# Debye temperature, Young's modulus and elastic constant C13 across crystals that contain yttrium

The table below collects the Debye temperature, Young's modulus and elastic constant C13 for 10 crystals that contain yttrium, computed with MACE-MPA-0+D3(BJ) in MACE 0.3.16.

```
crystal,elastic Debye temperature (K),Young's modulus (GPa),C13 (GPa)
Y2Sc2AlN5 (R-3m),728.82,317,88
YAl2CNO (R-3m),728.26,267,80
YScAlN3 (P3m1),727.45,302,89
YScAl2O6 (P-3m1),679.73,228,143
YAlGa2O6 (R3),567.88,203,94
YScO3 (R32),554.69,185,95
LaYSc2O6 (P-3m1),493.36,163,110
LaYAl2O6 (P-3m1),459.02,137,138
YAlS3 (R32),382.82,90,65
KYS2 (R-3m),347.16,74,27
```

As a rough rule in this table, a higher Young's modulus goes along with a higher Debye temperature, with some exceptions. Not every pair fits. With 302 GPa, YScAlN3 has a higher Young's modulus than YAl2CNO (267 GPa), and still its Debye temperature of 727.45 K is lower than that of YAl2CNO, 728.26 K. If we take just the 3 crystals that contain nitrogen, their Debye temperature averages 728.18 K, against 497.81 K for the other crystals.